Listed in this table are 16 crystals that contain niobium, together with their minimum direct gap and density. All values were calculated with PBE using VASP. It should be borne in mind that such calculations do not establish whether all these crystals can be made. Some of them are purely hypothetical.

| crystal | structure | minimum direct gap (eV) | density (g/cm³) |
|---|---|---|---|
| LiNbO3 | Cmcm | 3.400 | 3.432 |
| NaNbO3 | Amm2 | 3.081 | 4.271 |
| TaNbH2O6 | R3 | 2.954 | 6.706 |
| SrLaNbZnO6 | F-43m | 2.672 | 6.100 |
| YNbO4 | Cmmm | 2.403 | 5.051 |
| Na2TaNbO6 | P4/m | 2.222 | 5.641 |
| Y2NbBiO7 | Imma | 2.165 | 6.333 |
| Y2TaNbO8 | C222 | 2.148 | 5.360 |
| CsNb2BiO7 | P4/mmm | 2.078 | 6.016 |
| NbVO5 | Cm | 1.976 | 3.933 |
| Ba2ScNbO6 | Amm2 | 1.863 | 5.773 |
| NbAg3Se4 | P-43m | 1.724 | 4.976 |
| NbAg3O4 | C2/c | 1.446 | 6.136 |
| NbCuO3 | R-3 | 1.226 | 5.744 |
| AgNbO3 | P4/mbm | 1.048 | 6.647 |
| LaNbSe4 | I4_1/a | 0.793 | 5.240 |

The values of density lie between 3.432 g/cm³, found for LiNbO3, and 6.706 g/cm³, found for TaNbH2O6. The values of the minimum direct gap and those of the density vary independently of one another, as far as this table shows.